Calculated distance to the site's neighbours, maximum atomic spin moment and change in volume per atom of point defects in crystals that contain oxygen

The table below lists the distance to the site's neighbours, maximum atomic spin moment and change in volume per atom of 8 point defects in crystals that contain oxygen, all calculated at the r2SCAN level with the unnamed code.

```
crystal   crystal structure                      defect  mean distance to neighbours (Å)  max. spin moment of an atom (μB)  change in volume (%)
Mg2TiO4              spinel                    3.12% Cl                           2.3854                              0.41                 2.252
HfSiO4             I4_1/amd  Cu-doped, cell of 48 atoms                           2.2288                              1.05                -0.444
BiFeO3                  R3c  Te-doped, cell of 40 atoms                           2.1478                              3.86                 3.464
MgAl2O4                Cmcm   H-doped, cell of 70 atoms                           2.0059                              0.10                 0.648
TiO2                   Pnma                    6.25% Sb                           1.9934                              0.20                 1.372
Li5TaO5                C2/m   W-doped, cell of 66 atoms                           1.9723                              0.39                -0.251
InGaZnO4                R3m  Fe-doped, cell of 49 atoms                           1.9598                              3.95                 0.262
SiO2               P4_12_12                    12.5% Nb                           1.9075                              0.43                11.724
```

The extremes of maximum atomic spin moment are found in Fe-doped InGaZnO4 (3.95 μB) and H-doped MgAl2O4 (0.10 μB). As far as these crystals are concerned, the maximum atomic spin moment and the distance to the site's neighbours seem to vary independently.